## Computed minimum direct gaps for crystals that contain hafnium

The minimum direct gaps in this table rest on calculations with HSE06@PBE in GPAW 26.7.0 and cover 17 crystals that contain hafnium. A separate method, PBE, supplies the relaxed crystal structures used here. Unlike the other columns, the mean atomic mass follows directly from the formula, not from the calculations.

```
crystal    structure  mean atomic mass (u)  minimum direct gap (eV)
HfSe2          I-42d                112.14                     3.21
HfAu2S3           Cc                111.44                     3.06
Zr3HfSe8       I-42m                 90.33                     1.68
MgHfAs2        I-42d                 88.16                     2.41
Hf2SN2         P-3m1                 83.41                     3.10
HfSnPb2O6       I4/m                 80.76                     3.55
BaCaHf2O6      Fm-3m                 63.04                     5.43
ZrHfSn2O6     P4/mmm                 60.31                     2.77
HfGeO3          Amm2                 59.82                     4.21
Hf2GeO6           C2                 58.40                     6.12
Sr2HfSnO6       I4/m                 56.84                     5.60
Sr2HfSnO6       C2/m                 56.84                     5.69
Hf2SiSnO8      I-4m2                 52.65                     5.13
HfGeO4          P2_1                 52.52                     6.19
MgHfO3          Cmce                 50.16                     5.03
Zr3HfO8        P-4m2                 48.35                     6.14
Li8HfO6          R-3                 22.00                     7.20
```

No crystal here exceeds Li8HfO6 in minimum direct gap (7.20 eV), and none falls below Zr3HfSe8 (1.68 eV). As a rule, the minimum direct gap is smaller where the mean atomic mass is higher, with some exceptions. Hf2GeO6 runs against this trend. Its mean atomic mass is higher than that of MgHfO3 (58.40 u against 50.16 u), yet its minimum direct gap is larger (6.12 eV against 5.03 eV). Averaged over the 12 crystals that contain oxygen, the minimum direct gap is 5.25 eV. The remaining crystals average 2.69 eV.